Collected here are 12 phosphorus vacancies together with their maximum gap near the Fermi level and defect formation energy, as calculated in the unnamed code with r2SCAN.

```
crystal	crystal structure	defect	max. gap near the Fermi level (eV)	defect formation energy (eV)
Ga2AsP	P-4m2	P vacancy, cell of 31 atoms	0.794	4.0
GaIn2P3	P3m1	P vacancy (site 6 of 6), cell of 35 atoms	0.273	3.6
Ga3In4AsP6	Cm	P vacancy (site 2 of 6), cell of 27 atoms	0.441	3.2
InP	zinc blende	P vacancy, cell of 31 atoms	1.046	3.2
AlGa4In3P8	Pm	P vacancy (site 8 of 8), cell of 31 atoms	0.450	3.2
Ga4In3As2P5	Cm	P vacancy (site 3 of 5), cell of 27 atoms	0.256	2.9
In6AsP5	C222	P vacancy (site 3 of 3), cell of 23 atoms	0.229	2.9
GaIn3P4	Amm2	P vacancy (next to 1 Ga and 3 In), cell of 31 atoms	0.862	2.8
Ga2InP3	P6_3mc	P vacancy (next to 1 Ga and 3 In), cell of 35 atoms	0.322	2.4
BeSnAsP	Cc	P vacancy, cell of 31 atoms	0.532	2.2
Cu2WP2Cl2	–	P vacancy, sheet, cell of 27 atoms	0.382	1.6
HgP4	P2_1/c	P vacancy (next to 2 P), cell of 39 atoms	0.385	1.4
```

Among these crystals, the P vacancy in HgP4 has the lowest defect formation energy, 1.4 eV, and the P vacancy in Ga2AsP the highest, 4.0 eV. In this table, the maximum gap near the Fermi level and the defect formation energy show no clear relation to each other. We treat the defects as neutral, and their energies are taken relative to the pure elements with which atoms are exchanged.